# Data on change in volume per atom and maximum gap near the Fermi level for selenium-doped crystals

Values of change in volume per atom and maximum gap near the Fermi level are given for 7 selenium-doped crystals. All were calculated with HSE06 in VASP.

<table>
<tr><th>crystal</th><th>crystal structure</th><th>defect</th><th>change in volume (%)</th><th>max. gap near the Fermi level (eV)</th></tr>
<tr><td>SiN2</td><td>Pa-3</td><td>Se-doped, cell of 24 atoms</td><td>9.0</td><td>2.800</td></tr>
<tr><td>MgTe</td><td>R3m</td><td>Se-doped, cell of 42 atoms</td><td>-1.2</td><td>3.289</td></tr>
<tr><td>Ba3SrTa2O9</td><td>P6_3/m</td><td>Se-doped, cell of 30 atoms</td><td>3.1</td><td>3.442</td></tr>
<tr><td>Mg3BN3</td><td>P6_3/mmc</td><td>Se-doped, cell of 56 atoms</td><td>3.9</td><td>1.774</td></tr>
<tr><td>CuScO2</td><td>P6_3/mmc</td><td>Se-doped, cell of 32 atoms</td><td>2.0</td><td>3.206</td></tr>
<tr><td>InSb</td><td>zinc blende</td><td>Se-doped, cell of 32 atoms</td><td>1.2</td><td>0.802</td></tr>
<tr><td>SiC</td><td>P6_3mc</td><td>Se-doped, cell of 48 atoms</td><td>1.5</td><td>1.131</td></tr>
</table>

No clear relation between change in volume per atom and maximum gap near the Fermi level is seen in this table. Se-doped MgTe has the smallest change in volume per atom in the table, at -1.2 %. The largest change in volume per atom, 9.0 %, is found for Se-doped SiN2.